Below are 10 crystals that contain tin. For each, the formation energy, Fermi velocity and mean nearest-neighbour distance were calculated with r2SCAN, using the unnamed plane-wave code.

```
crystal	formation energy (eV/atom)	mean Fermi velocity (×10⁵ m/s)	mean nearest-neighbour distance (Å)
SnPb (CsCl type)	0.163	12.9	3.36
In3Sn (Cmmm)	0.053	10.7	3.31
InSn (C2/m)	0.117	13.5	3.31
InSn (Cmme)	0.114	11.0	3.20
AuPd2Sn (Heusler)	-0.371	10.0	2.80
CuPd2Sn (P4/mmm)	-0.321	7.0	2.72
NiCu2Sn (F-43m)	-0.008	9.1	2.59
Ga3Sn (Cm)	0.071	10.7	2.55
Cu2PdSn (P-6m2)	0.094	7.9	2.49
ZnSnO2 (P-6m2)	-0.912	5.4	2.20
```

Crystals with a higher Fermi velocity tend to have a higher formation energy as well. The rule is not strict. Not every pair follows this. In3Sn has a Fermi velocity of 10.7 ×10⁵ m/s, and Cu2PdSn one of 7.9 ×10⁵ m/s. The formation energy of In3Sn is lower, however, at 0.053 eV/atom compared with 0.094 eV/atom.